Mean nearest-neighbour distance and minimum optical phonon frequency for a set of crystals of space group C2/m

The table below lists the mean nearest-neighbour distance and minimum optical phonon frequency of 13 crystals of space group C2/m, calculated with PBE+D3(BJ) in GPAW.

| crystal | mean nearest-neighbour distance (Å) | min. optical phonon at Γ (cm⁻¹) |
|---|---|---|
| MgCdCl4 | 2.5380 | 70 |
| LiBiCl4 | 2.6249 | 64 |
| SnSeS | 2.6322 | 62 |
| InS | 2.5489 | 54 |
| AsPTe3 | 2.6827 | 50 |
| CaCdBr4 | 2.8206 | 49 |
| As2Te3 | 2.7450 | 47 |
| In2SeS | 2.6052 | 41 |
| CaCdI4 | 3.0342 | 38 |
| NbBiBr8 | 2.6038 | 32 |
| AlCuI4 | 2.7615 | 30 |
| NbBiI8 | 2.8457 | 28 |
| CdPTe3 | 2.5259 | -34 |

No clear connection between the mean nearest-neighbour distance and the minimum optical phonon frequency can be seen among these crystals. The phonon frequencies are listed in the table below. Imaginary frequencies are written as negative numbers, and any of them means that the structure is not stable in this form.